Calculated density of states near the Fermi level and distance to the site's neighbours are given below for 15 platinum-doped crystals. All values were obtained with PBEsol using the unnamed plane-wave code.

```
crystal,crystal structure,defect,DOS within 0.4 eV of the Fermi level (states/eV per atom),mean distance to neighbours (Å)
HfN,rock salt,"Pt-doped, cell of 32 atoms",0.29,2.42
In7Pd3,Im-3m,"Pt-doped, cell of 40 atoms",0.23,2.79
Ni2Si3,P6_3/mmc,"Pt-doped, cell of 30 atoms",0.28,2.47
WSi2,I4/mmm,"Pt-doped, cell of 48 atoms",0.15,2.64
Cr2CuS4,spinel,"Pt-doped, cell of 28 atoms",0.35,2.38
MgRh6As4,P-6m2,"Pt-doped, cell of 33 atoms",0.46,2.54
NbNiSi,half-Heusler,"Pt-doped, cell of 24 atoms",0.69,2.58
CoNi3Si4,Pm,"Pt-doped, cell of 32 atoms",0.28,2.54
Ge,diamond,"Pt-doped, cell of 32 atoms",0.19,2.40
Ti2ZnPd,P4/mmm,"Pt-doped, −1% biaxial strain in the (001) plane, cell of 32 atoms",1.06,2.88
Cu3Au,Cu3Au type,"Pt-doped, cell of 32 atoms",0.28,2.60
Ni3C,R-3c,"Pt-doped, cell of 32 atoms",0.59,1.99
IrGe4,P3_121,"Pt-doped, cell of 30 atoms",0.24,2.60
RhMo,R-3m,"Pt-doped, −1% biaxial strain in the (0001) plane, cell of 32 atoms",0.94,2.73
NiCuS2,P3m1,"Pt-doped, cell of 36 atoms",0.50,2.33
```

Within this set, the density of states near the Fermi level and the distance to the site's neighbours vary largely independently of each other. Crystals that contain nickel, of which there are 5, have a mean distance to the site's neighbours of 2.38 Å. The rest average 2.60 Å. The largest distance to the site's neighbours here belongs to Pt-doped Ti2ZnPd (2.88 Å), and the smallest to Pt-doped Ni3C (1.99 Å).